Elastic constant C44 and minimum optical phonon frequency calculated for crystals that contain thallium

The table below lists the elastic constant C44 and minimum optical phonon frequency of 15 crystals that contain thallium. All values were calculated with PET-OMat-S in UPET 0.3.1.

| crystal | C44 (GPa) | min. optical phonon at Γ (cm⁻¹) |
|---|---|---|
| Mn2GaTlCo4 (R-3m) | 66.57 | 98.9 |
| Ti3V3Tl2C2 (P-4m2) | 47.27 | 86.2 |
| GaTlCo4Re2 (R-3m) | 48.10 | 83.8 |
| Y3V3Tl2C2 (P-4m2) | 43.60 | 64.4 |
| Mn3Zn2Tl (P4/mmm) | 49.54 | 56.5 |
| ScTlTe2 (R-3m) | 26.80 | 43.0 |
| LaTlSe2 (R-3m) | 20.37 | 38.3 |
| LuMgIn3Tl3 (P-4m2) | 7.25 | 36.1 |
| Tl2MoO6 (P-31m) | 50.37 | 26.5 |
| InTlSbN (P3m1) | 0.45 | 23.9 |
| TlFe3S3 (P6_3/m) | 9.67 | 22.4 |
| CsTlICl (P4mm) | 1.33 | 20.9 |
| Tl3BrCl2 (P-6m2) | 7.11 | 19.6 |
| CaTlF3 (cubic perovskite) | 17.08 | -39.0 |
| Tl5AgSe3 (P-62m) | 0.57 | -45.9 |

The minimum optical phonon frequency and the elastic constant C44 mostly move in the same direction. A crystal with a higher minimum optical phonon frequency usually also has a higher elastic constant C44. Comparing Y3V3Tl2C2 with Tl2MoO6 shows an exception. The minimum optical phonon frequency of Y3V3Tl2C2 is higher (64.4 cm⁻¹ against 26.5 cm⁻¹), while its elastic constant C44 is lower (43.60 GPa against 50.37 GPa). A further exception appears for InTlSbN and CaTlF3. Although the minimum optical phonon frequency of InTlSbN (23.9 cm⁻¹) is higher than that of CaTlF3 (-39.0 cm⁻¹), the elastic constant C44 of InTlSbN, 0.45 GPa, is lower than the 17.08 GPa found for CaTlF3. At the upper end of the elastic constant C44 values is Mn2GaTlCo4, with 66.57 GPa. At the lower end is InTlSbN, with 0.45 GPa. Negative values in the phonon frequency table are the usual way of listing imaginary frequencies. Any such entry means the structure, as given, is not stable.